# Maximum gap near the Fermi level and maximum shift of a host atom of point defects in crystals that contain bismuth

The maximum gap near the Fermi level and maximum shift of a host atom given below for 12 point defects in crystals that contain bismuth were obtained from r2SCAN+D3(BJ) calculations performed with the unnamed code.

| crystal | crystal structure | defect | max. gap near the Fermi level (eV) | max. shift of a host atom (Å) |
|---|---|---|---|---|
| KBi2SbO6 | R3 | K vacancy, cell of 39 atoms | 2.51 | 0.4 |
| Bi2SeO5 | Aem2 | Bi vacancy (site 2 of 3), cell of 31 atoms | 1.99 | 0.8 |
| Bi2TeSe2 | R-3m | Li interstitial, cell of 36 atoms | 1.04 | 0.3 |
| BiCl | C2/m | Bi vacancy (5-fold site), cell of 23 atoms | 0.84 | 0.8 |
| Bi3SbTe6 | Pm | Sb-on-Te antisite (site 3 of 6), cell of 30 atoms | 0.52 | 0.2 |
| Bi2Sb4Te9 | Cm | Te vacancy (site 1 of 9), cell of 29 atoms | 0.50 | 0.4 |
| BiSb3Te6 | Cm | Te vacancy (site 5 of 6), cell of 29 atoms | 0.49 | 0.6 |
| BiSb3Te5Se | R3m | Se-on-Te antisite (site 4 of 5), cell of 30 atoms | 0.49 | 0.1 |
| Bi3Sb3Te5Se4 | Cm | Se interstitial, cell of 31 atoms | 0.43 | 1.2 |
| Ag4Bi4Se7S | R3m | Ag interstitial, cell of 33 atoms | 0.42 | 2.2 |
| BiSb5Te9 | Cm | Sb-on-Te antisite (site 9 of 9), cell of 30 atoms | 0.36 | 0.1 |
| BiSb5Te6Se3 | Cm | Te vacancy (site 5 of 6), cell of 44 atoms | 0.35 | 0.4 |

The K vacancy in KBi2SbO6 shows the largest maximum gap near the Fermi level of all entries, 2.51 eV. At the other end of the range lies the Te vacancy in BiSb5Te6Se3, with 0.35 eV. No clear relation between the maximum shift of a host atom and the maximum gap near the Fermi level is apparent in this table. The 8 crystals that contain tellurium have a mean maximum gap near the Fermi level of 0.52 eV, compared with 1.44 eV for the remainder.